Values of defect formation energy, gap between filled and empty levels and maximum shift of a host atom for 12 oxygen interstitials are given below. They were calculated with the unnamed plane-wave code at the PBEsol level.

| crystal | crystal structure | defect | defect formation energy (eV) | gap between filled and empty levels (eV) | max. shift of a host atom (Å) |
|---|---|---|---|---|---|
| BaSc2Se4O12 | P-1 | O interstitial, cell of 39 atoms | 0.035 | 3.7 | 0.490 |
| Rb4VGaF12 | P-3m1 | O interstitial, cell of 37 atoms | 2.036 | 1.1 | 0.834 |
| Cd2TeSe | Cm | O interstitial, cell of 25 atoms | -0.388 | 0.4 | 0.844 |
| MgTiTa2O8 | P2 | O interstitial, cell of 25 atoms | 1.714 | 2.6 | 0.591 |
| CaF2 | Pnma | O interstitial, cell of 25 atoms | 3.009 | 3.9 | 0.807 |
| ZnO | P4_2/mnm | O interstitial, +3% biaxial strain in the (001) plane, cell of 33 atoms | 1.168 | 0.8 | 0.786 |
| Zn3Te2Se | P3m1 | O interstitial, cell of 37 atoms | -0.361 | 0.7 | 0.559 |
| MgO | rock salt | O interstitial, cell of 55 atoms | 8.106 | 4.0 | 0.695 |
| RbAsF6 | R-3 | O interstitial, cell of 25 atoms | 2.272 | 3.7 | 0.908 |
| Rb2IBrO6 | R3m | O interstitial, cell of 31 atoms | 1.416 | 1.3 | 0.736 |
| SnSiO4 | Cmmm | O interstitial, cell of 25 atoms | 1.737 | 2.3 | 0.706 |
| BaTiO3 | P4mm | O interstitial, cell of 31 atoms | 1.649 | 1.8 | 0.734 |

The largest gap between filled and empty levels is found for the O interstitial in MgO, with 4.0 eV. The smallest is found for the O interstitial in Cd2TeSe, with 0.4 eV. The gap between filled and empty levels and the defect formation energy tend to increase together in this table. The tendency does not hold for the O interstitial in BaSc2Se4O12 and the O interstitial in Rb4VGaF12. Here the O interstitial in BaSc2Se4O12 has the larger gap between filled and empty levels, 3.7 eV against 1.1 eV, but a lower defect formation energy, 0.035 eV against 2.036 eV. Each defect is neutral. Its energy assumes that atoms are exchanged with the pure elements.